This table covers 12 zinc-doped crystals that contain silicon and gives distance to the site's neighbours, density of states near the Fermi level and substitution energy for each. The values come from PBEsol calculations run in the unnamed plane-wave code.

<table>
<tr><th>crystal</th><th>crystal structure</th><th>defect</th><th>mean distance to neighbours (Å)</th><th>DOS within 0.4 eV of the Fermi level (states/eV per atom)</th><th>substitution energy (eV)</th></tr>
<tr><td>NbPt2Si3</td><td>Pmc2_1</td><td>Zn-doped, cell of 24 atoms</td><td>2.66</td><td>0.4</td><td>1.25</td></tr>
<tr><td>HfNi2Si2</td><td>I4/mmm</td><td>Zn-doped, cell of 25 atoms</td><td>2.32</td><td>0.6</td><td>1.69</td></tr>
<tr><td>MnAl2Si</td><td>P6_3/mmc</td><td>Zn-doped, cell of 32 atoms</td><td>2.64</td><td>0.5</td><td>0.48</td></tr>
<tr><td>W5Si6Ge4</td><td>Cm</td><td>Zn-doped, cell of 30 atoms</td><td>2.65</td><td>0.2</td><td>0.40</td></tr>
<tr><td>CuRh2Si</td><td>Heusler</td><td>Zn-doped, cell of 32 atoms</td><td>2.52</td><td>0.4</td><td>−0.70</td></tr>
<tr><td>NiSi</td><td>Pmmn</td><td>Zn-doped, cell of 32 atoms</td><td>2.53</td><td>0.3</td><td>2.37</td></tr>
<tr><td>LaFeSi</td><td>P4/nmm</td><td>Zn-doped, cell of 24 atoms</td><td>2.45</td><td>0.8</td><td>0.72</td></tr>
<tr><td>CoNi2Si6</td><td>Immm</td><td>Zn-doped, cell of 36 atoms</td><td>2.42</td><td>0.2</td><td>0.57</td></tr>
<tr><td>W4Si7Ge</td><td>Amm2</td><td>Zn-doped, cell of 36 atoms</td><td>2.64</td><td>0.2</td><td>0.94</td></tr>
<tr><td>Co2PdPtSi4</td><td>Pm</td><td>Zn-doped, cell of 32 atoms</td><td>2.57</td><td>0.3</td><td>2.09</td></tr>
<tr><td>Ti2SiGe</td><td>P2/m</td><td>Zn-doped, +1.5% biaxial strain in the (001) plane, cell of 24 atoms</td><td>2.78</td><td>0.6</td><td>0.37</td></tr>
<tr><td>TiSiGe</td><td>Fdd2</td><td>Zn-doped, cell of 36 atoms</td><td>2.72</td><td>0.4</td><td>0.90</td></tr>
</table>

Substitution energy and distance to the site's neighbours show no clear relation in this table. The mean substitution energy is 1.54 eV for the 3 crystals that contain nickel, and 0.72 eV for the rest.

The energies are for neutral defects, with atoms exchanged with the pure elements.